This entry collects the maximum gap near the Fermi level and substitution energy of 8 sulfur-doped crystals. All values come from PBEsol calculations run in VASP.

```
crystal,crystal structure,defect,max. gap near the Fermi level (eV),substitution energy (eV)
AlN,zinc blende,"S-doped, cell of 54 atoms",3.0,3.4
CsHClF,Ima2,"S-doped, cell of 32 atoms",3.1,3.2
Al6SbAsP4,Cm,"S-doped, cell of 36 atoms",0.9,0.3
Ca3SiO5,R3m,"S-doped, cell of 27 atoms",3.6,3.4
LiNbO3,R3c,"S-doped, cell of 40 atoms",2.0,4.2
ScAlN2,R-3m,"S-doped, cell of 28 atoms",0.8,2.3
Cd3HgTe4,P-43m,"S-doped, cell of 32 atoms",0.2,-0.2
PbPSe3,P2_1/c,"S-doped, cell of 40 atoms",1.6,-0.2
```

The maximum gap near the Fermi level and the substitution energy move largely in step, and a higher substitution energy is found mostly among the crystals whose maximum gap near the Fermi level is larger. Among the crystals that break the pattern are S-doped CsHClF and S-doped LiNbO3, where a larger maximum gap near the Fermi level for S-doped CsHClF (3.1 eV against 2.0 eV) goes with a lower substitution energy (3.2 eV against 4.2 eV).